### Table of density of states near the Fermi level and volume per atom for crystals that contain tantalum

Below are 9 crystals that contain tantalum. For each one the density of states near the Fermi level and volume per atom were calculated with PBEsol, using GPAW.

```
crystal      structure  DOS within 0.2 eV of the Fermi level (states/eV per atom)  volume per atom (Å³)
TaGe          P6_3/mmc                                                       0.81                 21.56
ScTaGe2Te2        P4mm                                                       0.27                 20.15
ScTaIn2As2        F222                                                       0.47                 18.80
TaW             P4/mmm                                                       0.71                 16.93
Ta2PtW          P4/mmm                                                       0.77                 16.45
LaTaGe2O6       P4/mmm                                                       0.30                 15.31
Ti2TaNi2Si3         Pm                                                       0.84                 13.76
TaFePb2O6       P4/mmm                                                       0.30                 12.54
TiTaC2          P4/mmm                                                       0.29                 10.50
```

Ti2TaNi2Si3 has the highest density of states near the Fermi level in the table, 0.84 states/eV per atom. The lowest density of states near the Fermi level belongs to ScTaGe2Te2, with 0.27 states/eV per atom. Compare the volume per atom with the density of states near the Fermi level. No clear pattern appears.